For 8 point defects in crystals that contain germanium, the table gives the distance to the site's neighbours and change in volume per atom as calculated with PBE+D3(BJ) in Quantum ESPRESSO.

```
crystal    crystal structure                      defect  mean distance to neighbours (Å)  change in volume (%)
KNaGeF6                F-43m                     16.7% O                           1.8591                 1.983
Si7GeC8                 P3m1                    14.3% Ga                           1.9987                 2.442
Ge                   diamond                     12.5% B                           2.1280               −11.794
GaGeTe                  R-3m                    12.5% As                           2.4540                −2.851
Si3Ge3Sn2               P3m1                    16.7% As                           2.4733                 1.584
SiGe5Sn2                P3m1                      25% In                           2.6038                −0.216
BeGeS3                   R3m  Bi-doped, cell of 35 atoms                           2.6653                 2.341
PbGeO3      cubic perovskite                      25% Ga                           2.6683                 1.483
```

The change in volume per atom ranges from −11.794 % for Ge with 12.5% B to 2.442 % for Si7GeC8 with 14.3% Ga. For these crystals, the distance to the site's neighbours does not follow the change in volume per atom in any clear way.